# Elastic constant C44, Poisson's ratio and mean nearest-neighbour distance for crystals of two elements

Each row is one of 14 crystals of two elements. The columns hold elastic constant C44, Poisson's ratio and mean nearest-neighbour distance. The values come from MACE-MPA-0 calculations run in MACE.

| crystal | C44 (GPa) | Poisson's ratio | mean nearest-neighbour distance (Å) |
|---|---|---|---|
| GaN (rock salt) | 168.86 | 0.2635 | 2.132 |
| Co3Pd2 (I4/mmm) | 115.23 | 0.2899 | 2.559 |
| NbP (I4_1md) | 97.80 | 0.2712 | 2.519 |
| HfAl3 (Cu3Au type) | 84.44 | 0.2545 | 2.880 |
| NiSb (NiAs type) | 65.30 | 0.2756 | 2.611 |
| MnW3 (Pm-3n) | 61.48 | 0.2384 | 2.529 |
| V6Mo (R-3) | 61.17 | 0.4086 | 2.563 |
| Al2Ir (antifluorite) | 55.38 | 0.3559 | 2.550 |
| AuO2 (Fd-3m) | 45.07 | 0.3575 | 2.129 |
| LiAu8 (I4/mmm) | 31.00 | 0.4116 | 2.870 |
| SiSn (wurtzite) | 25.17 | 0.3220 | 2.608 |
| NiSe (NiAs type) | 21.04 | 0.4081 | 2.509 |
| Ga3Ag2 (P-3m1) | 4.14 | 0.4589 | 2.687 |
| Rb3Sr (Cu3Au type) | 2.06 | 0.3004 | 4.862 |

Where the elastic constant C44 is higher, the Poisson's ratio is usually lower. Compare V6Mo with Rb3Sr. The elastic constant C44 of V6Mo, 61.17 GPa, is higher than the 2.06 GPa of Rb3Sr. The Poisson's ratio of V6Mo, 0.4086, is higher than the 0.3004 of Rb3Sr. This goes against the tendency. MnW3 and V6Mo are close in elastic constant C44 (61.48 GPa and 61.17 GPa). They are far apart in Poisson's ratio (0.2384 and 0.4086).